The density of states near the Fermi level and Fermi velocity tabulated here were calculated for 13 crystals of space group P4/mmm. The calculations used LDA and were run in GPAW. Note on method: the structures were relaxed with PBE ahead of, and independently of, the calculations reported here.

```
crystal  DOS within 0.2 eV of the Fermi level (states/eV per atom)  mean Fermi velocity (×10⁵ m/s)
Al2NiCu                                                        0.2                           9.060
Zn2CuAg                                                        0.3                          11.970
InAu                                                           0.3                          11.923
TiZnGa2                                                        0.3                           6.330
TaNbC2                                                         0.3                           8.401
Al2NiRu                                                        0.3                           5.319
HfCrN2                                                         0.4                           5.657
ZrCrN2                                                         0.4                           5.339
Al2NiRh                                                        0.4                           4.763
TiCrN2                                                         0.5                           4.185
RhRe                                                           1.0                           5.074
AlCo2Ir                                                        1.1                           2.393
Fe2CoNi                                                        1.3                           2.283
```

The highest Fermi velocity in the table belongs to Zn2CuAg (11.970 ×10⁵ m/s). The lowest Fermi velocity belongs to Fe2CoNi (2.283 ×10⁵ m/s). Taken as a whole, the table suggests that a lower Fermi velocity usually accompanies a higher density of states near the Fermi level. One departure from the trend involves Zn2CuAg and Al2NiCu. The density of states near the Fermi level is 0.3 states/eV per atom for Zn2CuAg and 0.2 states/eV per atom for Al2NiCu, whereas the Fermi velocity is 11.970 ×10⁵ m/s and 9.060 ×10⁵ m/s respectively, so the Fermi velocity of Zn2CuAg is higher despite its higher density of states near the Fermi level. Another exception is found in HfCrN2 and Al2NiRu. Although HfCrN2 has the higher density of states near the Fermi level, at 0.4 states/eV per atom compared with 0.3 states/eV per atom, its Fermi velocity is higher, being 5.657 ×10⁵ m/s against 5.319 ×10⁵ m/s for Al2NiRu. In the series TiCrN2 4.185 ×10⁵ m/s, ZrCrN2 5.339 ×10⁵ m/s, HfCrN2 5.657 ×10⁵ m/s, where one element is swapped for the next one down its group, every step brings a rise in the Fermi velocity.